# Ionisation energy, minimum direct gap and electron affinity of films that contain arsenic

Using GPAW at the HSE06@PBE level, we have calculated the ionisation energy, minimum direct gap and electron affinity of 8 films that contain arsenic, and the table below sets them side by side. Before these calculations were made, the crystal structures had been relaxed with a different method, PBE.

```
crystal          crystal structure    film  ionisation energy (eV)  minimum direct gap (eV)  electron affinity (eV)
KMgAs(100)                  P4/nmm   9.2 Å                    3.92                     1.54                    2.41
YZnAsO(100)                 P4/nmm   7.9 Å                    4.09                     1.60                    2.48
Na2LiGaAs2(110)               Cmce   9.2 Å                    4.43                     1.50                    3.13
Al4SbAs3(010)                   Cm   4.1 Å                    5.88                     2.60                    3.44
Ga2AsP(110)                 Pmc2_1  10.3 Å                    5.47                     1.94                    3.58
Al2Ga2AsP3(010)                 Cm   7.8 Å                    6.02                     2.57                    3.62
Na3AsS4(001)               P-42_1c   7.2 Å                    6.99                     3.33                    3.68
Al4As3P(010)                    Cm   6.0 Å                    5.85                     1.01                    4.84
```

- In most cases, a crystal with a larger electron affinity also has a higher ionisation energy, though this should be read as a tendency rather than a strict rule.
- Al4As3P(010) is one case that doesn't fit. Its electron affinity of 4.84 eV is larger than the 3.62 eV of Al2Ga2AsP3(010). Its ionisation energy of 5.85 eV is lower than the 6.02 eV of Al2Ga2AsP3(010).
- The electron affinity is largest for Al4As3P(010), where it reaches 4.84 eV, and smallest for KMgAs(100), where it comes to 2.41 eV.